### A table of minimum optical phonon frequency and maximum zone-centre phonon frequency without LO shift for crystals of space group R3m

The following table gives calculated values for the minimum optical phonon frequency and maximum zone-centre phonon frequency without LO shift of 20 crystals of space group R3m. The calculations were carried out in MACE with MACE-MPA-0. The mean atomic mass is included for comparison. It is fixed by the formula and is not a computed result.

```
crystal     min. optical phonon at Γ (cm⁻¹)  mean atomic mass (u)  max. phonon at Γ, no LO shift (cm⁻¹)
EuCO3                                  92.5                  42.4                               1405.33
CaTi2PbO6                            -140.5                  43.9                                810.68
BaCaTi2O6                            -120.5                  36.9                                799.03
YAlO3                                  36.8                  32.8                                740.41
ZrSnPb2O6                             -84.4                  72.0                                717.96
Ga2In5N7                               40.4                  58.0                                634.14
TaNb3CO3                               58.2                  65.0                                587.71
InB6Sb5P2                              22.1                  60.7                                571.98
SnC                                    50.1                  65.4                                507.14
Ga2SbP                                 56.7                  73.0                                332.58
AlIn4As5                               30.8                  86.1                                327.92
BaHfS2                                 40.4                  95.0                                324.67
RbSe3Br                               -36.0                  80.5                                291.36
Al4InSb5                               31.1                  83.2                                288.90
In5Sb3AsP                              26.1                 104.5                                279.79
Al7GaAu4                               39.9                  87.2                                273.73
Ag6SbPTe6                              13.1                 111.8                                262.67
Ga5SbAs4                               35.5                  77.0                                244.55
InCuAsCl                              -78.6                  72.2                                222.70
Sr4GeTe4Se                            -51.4                 101.2                                162.16
```

The maximum zone-centre phonon frequency without LO shift ranges from 162.16 cm⁻¹ for Sr4GeTe4Se to 1405.33 cm⁻¹ for EuCO3. There is a general tendency for the maximum zone-centre phonon frequency without LO shift to be lower where the mean atomic mass is higher. The tendency does not hold for every pair. Compare BaHfS2 and InCuAsCl: BaHfS2 has the higher mean atomic mass (95.0 u against 72.2 u), while its maximum zone-centre phonon frequency without LO shift is higher (324.67 cm⁻¹ against 222.70 cm⁻¹). It is useful to divide the table into two groups. For the 6 crystals that contain oxygen, the mean maximum zone-centre phonon frequency without LO shift is 843.52 cm⁻¹. For the other crystals it is 337.45 cm⁻¹. The table lists phonon frequencies, and by convention an imaginary frequency is written as a negative number. When one appears, we conclude that the structure, in this form, is not stable.